# Crystals of three elements: mean nearest-neighbour distances

For 12 crystals of three elements we calculated the mean nearest-neighbour distances with rSCAN, running VASP 6.6.1, and the results are summarised below. The mean atomic mass is not a calculated result but follows from the formula.

| crystal | mean nearest-neighbour distance (Å) | mean atomic mass (u) |
|---|---|---|
| VSnO4 (Pnc2) | 1.8973 | 38.9 |
| Y2Al8Co (P4/mmm) | 2.7323 | 41.1 |
| TiMoN2 (Pmm2) | 2.1429 | 43.0 |
| Co7NiSi8 (R3) | 2.2983 | 43.5 |
| BaTiO3 (Amm2) | 2.0745 | 46.6 |
| In2CO3 (P6_3/mcm) | 1.8012 | 48.3 |
| K2PtCl6 (P4/mnc) | 2.5470 | 54.0 |
| MgCu2Se2 (P-4m2) | 2.5173 | 61.9 |
| NiAsSe (P2_13) | 2.4203 | 70.9 |
| CaPbS2 (R-3m) | 2.8886 | 77.8 |
| Mg2InTl (F-43m) | 3.1858 | 92.0 |
| RbBiTe2 (R-3m) | 3.3036 | 137.4 |

At the top end, RbBiTe2 reaches a mean nearest-neighbour distance of 3.3036 Å, and at the bottom end In2CO3 has 1.8012 Å. Crystals with a larger mean nearest-neighbour distance tend to have a higher mean atomic mass as well. Compare Y2Al8Co and In2CO3: 2.7323 Å against 1.8012 Å for the mean nearest-neighbour distance, but 41.1 u against 48.3 u for the mean atomic mass, so the mean atomic mass of Y2Al8Co is lower despite its larger mean nearest-neighbour distance.